We report the mean nearest-neighbour distance, work function and density of states near the Fermi level of 11 films that contain niobium. The values were obtained from PBEsol calculations in the unnamed code.

```
crystal            crystal structure                     film  mean nearest-neighbour distance (Å)  work function (eV)  DOS within 0.2 eV of the Fermi level (states/eV per atom)
TiNb2Mo3(110)                 P4/mmm                    4.5 Å                                 2.59                 4.5                                                      1.513
TiNbAl2Ag4(110)                    –   8 Å, Nb at the surface                                 2.70                 4.4                                                      0.821
Ti3Ta2NbC3(11-20)                  –   9 Å, Nb at the surface                                 2.08                 3.3                                                      0.791
NbW2SiGe5(010)                    Cm                    7.0 Å                                 2.59                 4.4                                                      0.731
NbCo6Ge6(10-11)               P6/mmm                   11.2 Å                                 2.38                 4.9                                                      0.729
Ti4NbRu5(101)                   P4/m                   11.2 Å                                 2.54                 3.8                                                      0.677
TaNbAsP(010)                    Imm2                   10.2 Å                                 2.51                 4.7                                                      0.542
NbVO4(110)                    I4_1md                    7.0 Å                                 1.88                 5.3                                                      0.499
Nb2Mo5B14(11-20)                   –  11 Å, Nb at the surface                                 1.94                 4.8                                                      0.438
Hf2TiNbC4(010)                  C2/m                    7.9 Å                                 2.15                 3.8                                                      0.327
TiNbO4(100)                    I-4m2                    7.8 Å                                 1.88                 3.8                                                      0.179
```

Across the table, the density of states near the Fermi level spans from 0.179 states/eV per atom for TiNbO4(100) up to 1.513 states/eV per atom for TiNb2Mo3(110). A higher density of states near the Fermi level generally goes with a larger mean nearest-neighbour distance, although not in every case. A departure from this pattern appears for Ti3Ta2NbC3(11-20) and Ti4NbRu5(101). The density of states near the Fermi level is higher for Ti3Ta2NbC3(11-20) (0.791 states/eV per atom) than for Ti4NbRu5(101) (0.677 states/eV per atom), yet the mean nearest-neighbour distance is smaller for Ti3Ta2NbC3(11-20) (2.08 Å) than for Ti4NbRu5(101) (2.54 Å).